### Crystals that contain phosphorus: formation energy and minimum direct gap

The table below gives formation energy and minimum direct gap for 8 crystals that contain phosphorus, all calculated with PBEsol using the unnamed plane-wave code.

| crystal | structure | formation energy (eV/atom) | minimum direct gap (eV) |
|---|---|---|---|
| Zn3P2 | Ia-3 | -0.14 | 0.222 |
| Cs4P2S5 | Cm | -0.91 | 2.184 |
| GaP | R-3m | -0.28 | 1.145 |
| Ta2NbPO10 | Pmm2 | -2.40 | 0.870 |
| CaCdSn2P4 | I-4 | -0.24 | 0.755 |
| In4AsP3 | Cm | -0.20 | 0.287 |
| Al2GaInP4 | Pmm2 | -0.43 | 1.518 |
| Al5BP6 | Cm | -0.47 | 1.393 |

- Of all entries, Zn3P2 has the highest formation energy, at -0.14 eV/atom, and Ta2NbPO10 has the lowest, at -2.40 eV/atom.
- Sorting by formation energy puts the crystals roughly, but not exactly, in order of falling minimum direct gap.
- One exception is Al2GaInP4: its formation energy is higher than that of Ta2NbPO10 (-0.43 eV/atom against -2.40 eV/atom), yet its minimum direct gap is larger (1.518 eV against 0.870 eV).